Computed distance to the site's neighbours and change in volume per atom of point defects in crystals that contain niobium

For 15 point defects in crystals that contain niobium, the distance to the site's neighbours and change in volume per atom were calculated at the r2SCAN level in the unnamed plane-wave code. The results are tabulated below.

```
crystal     crystal structure                                           defect  mean distance to neighbours (Å)  change in volume (%)
TaNb2N3                 P-6m2                                          16.7% O                             2.29                  0.60
TiNbAl2Ru4               R-3m                       Ge-doped, cell of 32 atoms                             2.64                 -0.01
K3NbO8                  I-42m                                         16.7% Ca                             2.76                 -2.89
Nb                        bcc                                         3.12% Ba                             2.98                  1.98
Nb3AsP2                    C2                       Ge-doped, cell of 36 atoms                             2.61                  0.53
Nb2C                CdI2 type  11.1% N, −1% biaxial strain in the (0001) plane                             2.17                 -0.20
NbAu3Te4                P-43m                       Bi-doped, cell of 32 atoms                             2.79                  0.15
NbNiSi           half-Heusler                       Fe-doped, cell of 24 atoms                             2.41                 -0.25
NbAl6W                 P4/mmm                                         8.33% Zn                             2.77                 -0.60
Nb3Ge                   Pm-3n                       Mo-doped, cell of 32 atoms                             2.96                 -0.63
Nb3S4                  P6_3/m                       Mo-doped, cell of 28 atoms                             2.58                 -0.33
HfNb3O8                  Immm                        F-doped, cell of 24 atoms                             2.27                  0.75
Nb5C2N3                 P-6m2                                            5% Ti                             2.23                 -0.41
HfNbCN                    R3m                                           25% Zr                             2.29                  0.46
Nb3Ir                   Pm-3n                       Co-doped, cell of 32 atoms                             2.85                 -0.59
```

No clear relation between the change in volume per atom and the distance to the site's neighbours was found in this table.